Films with (110) faces that contain bromine: minimum direct gap and electron affinity

The table lists the minimum direct gap and electron affinity of 13 films with (110) faces that contain bromine. All values were calculated with PBE in GPAW.

```
crystal,crystal structure,film,minimum direct gap (eV),electron affinity (eV)
Cs2SnI4Br2(110),Imm2,13.7 Å,0.73,5.06
CsRbSnBr6(110),F-43m,3.9 Å,1.98,4.53
CdBiS2Br(110),C2/m,7.8 Å,2.03,4.21
Cs2CaZnBr6(110),Fm-3m,11.8 Å,2.60,3.63
CuBr(110),zinc blende,8.1 Å,1.62,3.50
K2SiBrF5(110),–,"12 Å, Br at the surface",1.60,2.47
NaBr(110),rock salt,6.4 Å,3.39,2.42
Na2BrF(110),P4/mmm,14.0 Å,4.38,2.06
Li5I3Br2(110),–,"11 Å, Br at the surface",3.26,2.03
K6BrCl5(110),P2/m,11.8 Å,3.34,1.95
RbKIBr(110),P4/mmm,7.1 Å,4.06,1.74
Li2BrCl(110),P4/mmm,10.7 Å,5.38,1.57
K2BrCl(110),P4/mmm,9.8 Å,4.58,1.51
```

The minimum direct gap of Li2BrCl(110) is the largest in this set, at 5.38 eV. At the other end, Cs2SnI4Br2(110) has a minimum direct gap of 0.73 eV. Electron affinity and minimum direct gap tend to move in opposite directions. Where the electron affinity is larger, the minimum direct gap is usually smaller. Compare CdBiS2Br(110) with K2SiBrF5(110). The electron affinity is 4.21 eV for CdBiS2Br(110) and 2.47 eV for K2SiBrF5(110). The minimum direct gap, however, is 2.03 eV for CdBiS2Br(110) and 1.60 eV for K2SiBrF5(110), so that of CdBiS2Br(110) is larger. Averaged over the 3 crystals that contain chlorine, the minimum direct gap is 4.43 eV. Averaged over the rest, it is 2.56 eV.